# Computed formation energy, mean nearest-neighbour distance and density of states near the Fermi level for crystals of space group P4/mmm

Calculations with PBE, run in ABINIT 10.8.3, provide the formation energy, mean nearest-neighbour distance and density of states near the Fermi level of the 8 crystals of space group P4/mmm below.

```
crystal   formation energy (eV/atom)  mean nearest-neighbour distance (Å)  DOS within 0.2 eV of the Fermi level (states/eV per atom)
ZrTiN2                       -1.6683                                2.222                                                       0.42
CdSnSeS                      -0.4302                                2.857                                                       0.18
WMoSi4                       -0.4108                                2.608                                                       0.09
NbWSi4                       -0.4024                                2.653                                                       0.24
Cd3SnTe4                     -0.2916                                3.048                                                       0.29
SnSb                          0.0199                                3.088                                                       0.56
TaNb                          0.1576                                2.765                                                       1.20
AlGaBi2                       0.1882                                3.254                                                       0.56
```

Crystals with a larger mean nearest-neighbour distance tend to have a higher formation energy as well, though not in every case. One exception involves CdSnSeS and NbWSi4. The mean nearest-neighbour distance of CdSnSeS (2.857 Å) exceeds that of NbWSi4 (2.653 Å), while its formation energy (-0.4302 eV/atom) is lower than that of NbWSi4 (-0.4024 eV/atom).